Results for crystals of space group Immm that contain boron: formation energy, lattice parameter a and density

The table covers 9 crystals of space group Immm that contain boron. Their formation energy, lattice parameter a and density were obtained from calculations with PBEsol in Quantum ESPRESSO 7.5. The mean atomic mass follows directly from the composition and is not a calculated quantity.

```
crystal  formation energy (eV/atom)  mean atomic mass (u)   a (Å)  density (g/cm³)
MoB4                          −0.21                 27.84  2.9398             5.52
Co2MoB4                       −0.46                 36.72  3.0042             7.61
CoW2B2                        −0.52                 89.65  3.1614            14.78
NbMoB4                        −0.57                 38.68  3.0721             7.24
VCrB4                         −0.59                 24.36  2.9768             5.40
YScB4                         −0.72                 29.52  3.2013             4.51
ZrVB4                         −0.84                 30.90  3.0791             5.73
Sc2BN3                        −0.88                 23.79  2.8716             4.14
TiNbB4                        −0.98                 30.67  3.0601             5.82
```

Across the table, mean atomic mass and lattice parameter a largely rise together. Co2MoB4 has a higher mean atomic mass than YScB4, 36.72 u against 29.52 u, but a smaller lattice parameter a, 3.0042 Å against 3.2013 Å. This runs against the trend. The largest lattice parameter a belongs to YScB4 and the smallest lattice parameter a to Sc2BN3.